### Crystals of space group P3m1: computed Young's modulus, Poisson's ratio, elastic constant C13 and maximum zone-centre phonon frequency without LO shift

Using MACE 0.3.16 with MACE-MPA-0+D3(BJ), the Young's modulus, Poisson's ratio, elastic constant C13 and maximum zone-centre phonon frequency without LO shift were calculated for 8 crystals of space group P3m1, and the table below gives the values.

\begin{tabular}{lrrrr}
\hline
crystal & Young's modulus (GPa) & Poisson's ratio & C13 (GPa) & max. phonon at Γ, no LO shift (cm⁻¹) \\
\hline
In4I3Cl & 11 & 0.176 & 2 & 155.17 \\
Ga3In5S8 & 44 & 0.222 & 1 & 316.89 \\
GaIn3S4 & 53 & 0.228 & 5 & 311.31 \\
SnSeS & 49 & 0.249 & 8 & 305.03 \\
ZrHfSeS3 & 60 & 0.252 & 10 & 323.24 \\
In2TeSe & 29 & 0.286 & 10 & 204.27 \\
Mg3Zn2CdTe6 & 38 & 0.359 & 30 & 270.64 \\
Mg3Cd3Se5S & 37 & 0.369 & 33 & 351.08 \\
\hline
\end{tabular}

Of all the entries, Mg3Cd3Se5S reaches the highest elastic constant C13 and Ga3In5S8 the lowest elastic constant C13, at 33 GPa and 1 GPa respectively. A tendency can be seen for the elastic constant C13 to be higher in crystals whose Poisson's ratio is higher. Compared with In4I3Cl, Ga3In5S8 has the higher Poisson's ratio (0.222 against 0.176). Even so, its elastic constant C13 is lower: 1 GPa against 2 GPa.